The following table contains calculated energy above the bulk and band gap for 6 sheets that contain lead. The calculations were done with PBE+D3(BJ) in the unnamed code.

```
crystal	form	energy above the bulk (J/m²)	band gap (eV)
PbO	4 layers	0.42	2.118
CaPb3I8	single layer	0.20	2.797
PbI2	single layer	0.20	2.590
SiPbN2	3 layers	0.61	0.000
Sn2PbO3	2 layers	0.51	1.054
Sn3PbO4	2 layers	0.58	1.142
```

The band gap and the energy above the bulk mostly move in opposite directions in this table: a larger band gap usually goes with a lower energy above the bulk. For Sn3PbO4 and Sn2PbO3, the trend is reversed: Sn3PbO4 has the larger band gap of the two (1.142 eV and 1.054 eV), but the energy above the bulk of Sn3PbO4 (0.58 J/m²) is higher than that of Sn2PbO3 (0.51 J/m²). The mean energy above the bulk is 0.50 J/m² among the 3 crystals that contain oxygen and 0.34 J/m² among the others.